## Net spin moment per atom and band gap on the k-point mesh for a set of crystals that contain germanium

For 8 crystals that contain germanium, the net spin moment per atom and band gap on the k-point mesh were calculated with r2SCAN, using VASP, and are collected in the table below. Before these calculations, the structures had been relaxed with PBE+U. Zero stands for any gap under 0.1 eV. Unlike the other columns, the mean atomic mass comes from the formula alone and was not calculated.

```
crystal       structure  net moment per atom (μB)  mean atomic mass (u)  gap on the k-point mesh (eV)
CaFe2GeO6            C2                     0.000                 32.04                           1.6
MnAg2GeO5        P4/nmm                     0.333                 47.03                           0.0
CrCdGeO5           C2/c                     0.250                 39.63                           0.0
GeNi2O4          spinel                     0.000                 36.29                           2.3
Rb2Fe3Ge5O14        P-1                     0.169                 38.57                           0.0
Co2Ge4Pb3O14         P1                     0.348                 54.52                           0.9
CsCrGeO4         Pna2_1                     0.428                 45.93                           1.0
NaCoGe2O6          C222                     0.000                 32.32                           0.8
```

The mean atomic mass mostly follows the net spin moment per atom: crystals with a larger net spin moment per atom generally show a higher mean atomic mass. Compare CsCrGeO4 with MnAg2GeO5: the net spin moment per atom is larger for CsCrGeO4 (0.428 μB) than for MnAg2GeO5 (0.333 μB), while the mean atomic mass of CsCrGeO4 (45.93 u) is lower than that of MnAg2GeO5 (47.03 u). This is an exception to the tendency.

Whether every crystal here can be made is not something these calculations answer, and some exist only on paper.